The table lists the band gap, volume per atom and density of 7 crystals that contain zinc, calculated with PBE+D3(BJ) in CP2K. The mean atomic mass in the table is not a result of the calculations. It follows directly from the chemical formula.

```
crystal           mean atomic mass (u)  band gap (eV)  volume per atom (Å³)  density (g/cm³)
MgZnO2 (Pmma)                    30.42          1.406                  11.5              4.4
ZnIn2O4 (spinel)                 51.29          1.161                  13.1              6.5
Zn3HgSe4 (Pm)                    89.08          0.431                  24.3              6.1
Zn6As3P (R-3m)                   64.80          0.000                  19.6              5.5
Ba2ZnBi2 (Ibam)                 151.60          0.000                  37.9              6.6
ZnGeAs2 (P-4m2)                  71.96          0.000                  22.8              5.2
ZnHgSe2 (R3m)                   105.98          0.000                  26.2              6.7
```

Every crystal holds the same rank in mean atomic mass as in volume per atom. Ba2ZnBi2 shows the largest volume per atom, 37.9 Å³. At the other end, MgZnO2 has the smallest volume per atom, 11.5 Å³.